The following table gives calculated work function, density of states near the Fermi level and surface energy for 14 films that contain nickel. The calculations used PBE as implemented in GPAW.

| crystal | crystal structure | film | work function (eV) | DOS within 0.2 eV of the Fermi level (states/eV per atom) | surface energy (J/m²) |
|---|---|---|---|---|---|
| FeNi(010) | P4/mmm | 3.6 Å | 4.6 | 1.342 | 2.2 |
| Fe4Ni3(110) | C2/m | 3.9 Å | 4.7 | 1.067 | 2.1 |
| HfNi2Sb(10-10) | P6_3/mmc | 3.7 Å | 3.8 | 1.071 | 2.1 |
| Ni3Si(111) | Cu3Au type | 8.1 Å | 5.0 | 1.042 | 1.9 |
| TiAl2CoNi2(11-20) | P3m1 | 6.2 Å | 4.6 | 0.935 | 1.8 |
| Ni3Pt(111) | Cu3Au type | 6.3 Å | 5.1 | 1.815 | 1.8 |
| AlNi(10-10) | R-3m | 3.9 Å | 4.5 | 0.699 | 1.6 |
| Ni2Ge(010) | Pnma | 5.8 Å | 4.8 | 0.746 | 1.5 |
| MnNi2Sn(110) | Heusler | 4.3 Å | 4.3 | 0.804 | 1.2 |
| NiRuSi4(101) | P4/mmm | 9.6 Å | 5.0 | 0.539 | 1.2 |
| BaNi2P2(100) | I4/mmm | 5.9 Å | 3.3 | 0.637 | 0.9 |
| Ni3CuSn2(001) | Immm | 12.8 Å | 4.4 | 0.751 | 0.8 |
| NiPdBi2(11-20) | P-3m1 | 6.4 Å | 4.4 | 0.882 | 0.8 |
| NiPdTe4(010) | C2/m | 4.0 Å | 4.3 | 0.652 | 0.4 |

Ni3Pt(111) shows the highest density of states near the Fermi level in the table (1.815 states/eV per atom), while NiRuSi4(101) shows the lowest density of states near the Fermi level (0.539 states/eV per atom). A higher surface energy tends to go with a higher density of states near the Fermi level, although not in every case. AlNi(10-10) has a higher surface energy than NiPdBi2(11-20) (1.6 J/m² against 0.8 J/m²), yet its density of states near the Fermi level is lower, at 0.699 states/eV per atom against 0.882 states/eV per atom.